**A survey of volume per atom and density in crystals that contain cobalt**

For 14 crystals that contain cobalt we collect here the volume per atom and density, obtained from calculations with rev-vdW-DF2 in VASP. Only the mean atomic mass is not a calculated quantity here. It is determined by the chemical formula.

```
crystal            mean atomic mass (u)  volume per atom (Å³)  density (g/cm³)
CoSnH3 (Cmcm)                        36                 10.47            5.732
FeCoP2S6 (C2)                        37                 18.10            3.386
Co2NiBrCl5 (Cm)                      48                 20.47            3.909
Co2P2Se3S3 (R3)                      51                 18.84            4.521
Cr3CoS4Br4 (Amm2)                    55                 21.37            4.291
CrCoBr3Cl3 (R3)                      57                 22.95            4.133
FeCo3 (Pmm2)                         58                 10.76            8.973
CoGe (P2_13)                         66                 12.37            8.829
CoNiSbI (P3m1)                       92                 22.43            6.779
CoAuAs4 (C2/m)                       93                 18.21            8.444
Co3Ni3Pt2 (P4mm)                     93                 11.96           12.894
CoI2 (R-3m)                         104                 26.65            6.495
CoTe2 (CdI2 type)                   105                 22.43            7.753
CoAuSb4 (C2/m)                      124                 22.84            9.001
```

In this set, no crystal exceeds Co3Ni3Pt2 in density (12.894 g/cm³), and none falls below FeCoP2S6 (3.386 g/cm³). As a rule, crystals with a higher mean atomic mass also tend to have a higher density, though the tendency is not strict. The tendency breaks down for CoI2 and FeCo3: CoI2 has the higher mean atomic mass of the two (104 u against 58 u), yet its density (6.495 g/cm³) is lower than that of FeCo3 (8.973 g/cm³). The atoms of CoI2 are heavier than those of FeCo3, yet CoI2 is the less dense crystal. This is because each atom of CoI2 occupies 26.65 Å³, while in FeCo3 it occupies 10.76 Å³. Although CoNiSbI and Co3Ni3Pt2 share nearly the same mean atomic mass (92 u versus 93 u), they differ clearly in density, at 6.779 g/cm³ and 12.894 g/cm³. A useful split is between the 3 crystals that contain sulfur and the others. The mean density is 4.066 g/cm³ for the former and 7.540 g/cm³ for the latter.

Not every crystal considered here need be one that can be made. Some exist only on paper, and calculations of this kind cannot settle the question.